This table lists 16 crystals of space group Pmm2. For each one it gives the longitudinal speed of sound and maximum zone-centre phonon frequency without LO shift. All values were calculated with PET-OMAD-S in UPET 0.3.1.

<table>
<tr><th>crystal</th><th>longitudinal speed of sound (km/s)</th><th>max. phonon at Γ, no LO shift (cm⁻¹)</th></tr>
<tr><td>B4SbAs2P</td><td>7.22</td><td>743</td></tr>
<tr><td>Ta2NbVC4</td><td>6.78</td><td>714</td></tr>
<tr><td>Ta5MoN6</td><td>6.40</td><td>591</td></tr>
<tr><td>Al8CuRuMo2</td><td>6.37</td><td>429</td></tr>
<tr><td>HfTa2MoC4</td><td>6.14</td><td>695</td></tr>
<tr><td>Ti2TaMoSi4</td><td>5.97</td><td>441</td></tr>
<tr><td>TiWSiGe</td><td>5.30</td><td>402</td></tr>
<tr><td>TaNb3Sb4</td><td>4.83</td><td>246</td></tr>
<tr><td>Ta2SiGe</td><td>4.50</td><td>382</td></tr>
<tr><td>GaIn3As3N</td><td>4.31</td><td>396</td></tr>
<tr><td>MgHf2Nb</td><td>3.83</td><td>277</td></tr>
<tr><td>In6Sb3AsP2</td><td>3.79</td><td>290</td></tr>
<tr><td>Ag5PdSn2</td><td>3.78</td><td>173</td></tr>
<tr><td>GePb6C5</td><td>3.78</td><td>551</td></tr>
<tr><td>MgZn5Te6</td><td>3.68</td><td>268</td></tr>
<tr><td>SrCaAsI</td><td>2.84</td><td>242</td></tr>
</table>

Put the maximum zone-centre phonon frequency without LO shift next to the longitudinal speed of sound. Mostly, when one goes up, so does the other. But look at GePb6C5 and TaNb3Sb4. GePb6C5 has the higher maximum zone-centre phonon frequency without LO shift, 551 cm⁻¹ against 246 cm⁻¹. Yet its longitudinal speed of sound is lower: 3.78 km/s against 4.83 km/s. There are 4 crystals here that contain molybdenum. On average their longitudinal speed of sound is 6.22 km/s, against 4.55 km/s for the remaining ones. The longitudinal speed of sound runs from 2.84 km/s for SrCaAsI up to 7.22 km/s for B4SbAs2P. Compare TaNb3Sb4 and SrCaAsI. The maximum zone-centre phonon frequency without LO shift is almost the same, 246 cm⁻¹ and 242 cm⁻¹. The longitudinal speed of sound isn't: 4.83 km/s against 2.84 km/s.